## Table of maximum atomic spin moment and maximum gap near the Fermi level for point defects in crystals that contain fluorine

Each row gives the calculated maximum atomic spin moment and maximum gap near the Fermi level for one of 11 point defects in crystals that contain fluorine. The calculations used LDA, run in VASP 6.6.1. Relaxation of the structures was done separately, with PBEsol, before the present calculations.

\begin{tabular}{lrrrr}
\hline
crystal & crystal structure & defect & max. spin moment of an atom (μB) & max. gap near the Fermi level (eV) \\
\hline
PaNa3F8 & I4/mmm & 12.5\% O & 0.657 & 3.00 \\
TiInF4 & P-43m & Ti-on-In antisite, cell of 24 atoms & 1.632 & 3.64 \\
SrF2 & fluorite & S-doped, cell of 24 atoms & 0.471 & 4.41 \\
MgF2 & P4\_2/mnm & F interstitial, cell of 25 atoms & 0.411 & 5.53 \\
TlAgGeF6 & F-43m & V-doped, cell of 36 atoms & 0.930 & 1.47 \\
PbF2 & Pnma & 12.5\% In & 0.423 & 2.27 \\
PbClF & Pmmn & Cl vacancy, −2\% biaxial strain in the (100) plane, cell of 23 atoms & 0.089 & 3.01 \\
CaBrF & P4/nmm & Br vacancy, cell of 23 atoms & 0.071 & 3.46 \\
AlF3 & R-3c & F vacancy, cell of 31 atoms & 0.076 & 5.11 \\
Rb4TiPtF12 & P-3m1 & F interstitial, cell of 37 atoms & 0.228 & 2.46 \\
CsAs4F13 & I-4 & F vacancy (site 4 of 4), cell of 35 atoms & 0.395 & 2.54 \\
\hline
\end{tabular}

No clear relation between maximum gap near the Fermi level and maximum atomic spin moment is apparent in this table. At the two ends of the range in maximum gap near the Fermi level stand the F interstitial in MgF2, with 5.53 eV, and V-doped TlAgGeF6, with 1.47 eV.